For 8 crystals of space group P3_121 we calculated the band gap, elastic constant C11, shear modulus and effective electron mass with PBEsol, using Quantum ESPRESSO, and the results are collected in the following table.

| crystal | band gap (eV) | C11 (GPa) | shear modulus (GPa) | electron mass (mₑ) |
|---|---|---|---|---|
| BeH2 | 5.06 | 51 | 25.3 | 0.59 |
| GeO2 | 3.38 | 56 | 24.3 | 0.40 |
| BeF2 | 8.33 | 42 | 21.8 | 0.66 |
| Se | 0.37 | 37 | 19.7 | 0.08 |
| BeCl2 | 6.49 | 31 | 14.3 | 0.43 |
| InPO4 | 3.15 | 28 | 11.0 | 0.49 |
| GeS2 | 1.70 | 36 | 10.1 | 0.52 |
| S | 1.88 | 7 | 6.9 | 1.39 |

The highest elastic constant C11 belongs to GeO2 (56 GPa). The lowest elastic constant C11 belongs to S (7 GPa). On the whole, the shear modulus goes up with the elastic constant C11: where the elastic constant C11 is higher, the shear modulus tends to be higher too. The tendency does not hold everywhere. Compare GeO2 and BeH2: the elastic constant C11 is 56 GPa for GeO2 and 51 GPa for BeH2, while the shear modulus is 24.3 GPa for GeO2 and 25.3 GPa for BeH2, so the shear modulus of GeO2 is lower.